Volume per atom and shear modulus for a set of crystals that contain tin

The table below lists the volume per atom and shear modulus of 7 crystals that contain tin, all calculated with PBEsol in GPAW.

| crystal | structure | volume per atom (Å³) | shear modulus (GPa) |
|---|---|---|---|
| GeSn | zinc blende | 28.51 | 31.1 |
| SnSiO4 | I-4m2 | 11.21 | 72.0 |
| Si2Ge2SnC | P3m1 | 19.47 | 57.0 |
| ZrTi3Ni4Sn4 | P-43m | 17.29 | 76.0 |
| GeSn3Te4 | Pm-3m | 29.62 | 34.8 |
| Si5Sn | I-4m2 | 22.17 | 50.3 |
| Si3Ge4Sn | P-43m | 23.02 | 47.5 |

On the whole, the shear modulus is lower where the volume per atom is larger. The trend does not hold for ZrTi3Ni4Sn4 and SnSiO4. With 17.29 Å³, ZrTi3Ni4Sn4 has the larger volume per atom (against 11.21 Å³ for SnSiO4), but its shear modulus is higher: 76.0 GPa against 72.0 GPa.